Calculated Poisson's ratio and Debye temperature of crystals of space group P2 that contain oxygen

This table contains the Poisson's ratio and Debye temperature of 13 crystals of space group P2 that contain oxygen. All values were obtained from calculations with MACE-MPA-0 in MACE 0.3.16.

```
crystal     Poisson's ratio  elastic Debye temperature (K)
HfTi2SnO8              0.37                          423.9
YScTa2O8               0.34                          399.8
LuScTaNbO8             0.33                          425.8
Sc2TaNbO8              0.32                          494.8
La2TaNbO8              0.32                          395.2
Li2ZnSi2O6             0.32                          538.4
LaYTaNbO8              0.31                          420.3
Y2TaNbO8               0.31                          445.4
LaYTa2O8               0.30                          390.3
LuYTaNbO8              0.30                          400.4
MgTa2SiO8              0.29                          539.2
Si3SnO8                0.27                          861.3
Na6BiSbO8              0.23                          405.0
```

The Poisson's ratio ranges from 0.23 for Na6BiSbO8 to 0.37 for HfTi2SnO8. No clear connection between the Debye temperature and the Poisson's ratio can be discerned in these data. LuYTaNbO8 and Na6BiSbO8 have nearly the same Debye temperature (400.4 K and 405.0 K), yet their Poisson's ratio differs clearly (0.30 against 0.23).